**Crystals that contain gallium: band gaps**

The band gaps of 9 crystals that contain gallium were calculated with VASP at the PBEsol level and are collected in the table. Before the calculations, the structures were relaxed using PBE. The mean atomic mass is not a calculated result but follows from the formula.

```
crystal     structure  band gap (eV)  mean atomic mass (u)
MgGa2O4        spinel           3.02                 32.54
Sc3GaN4         P-6m2           1.18                 32.58
AlGa2P3          Imm2           1.54                 43.23
AlGa4P5         I-4m2           1.50                 46.07
ZnGa2S4          Ama2           1.32                 47.58
Mn2GaCoN       P4/mmm           0.00                 50.51
Ga2Au2SeS3         Pm           0.00                 88.57
GaMo4Te8        F-43m           0.00                113.41
AlGaBi2            Cm           0.00                128.67
```

In most cases a crystal with a larger band gap has a lower mean atomic mass. One exception is AlGa4P5, whose band gap of 1.50 eV is larger than the 1.18 eV of Sc3GaN4, whilst its mean atomic mass, 46.07 u, is higher than 32.58 u.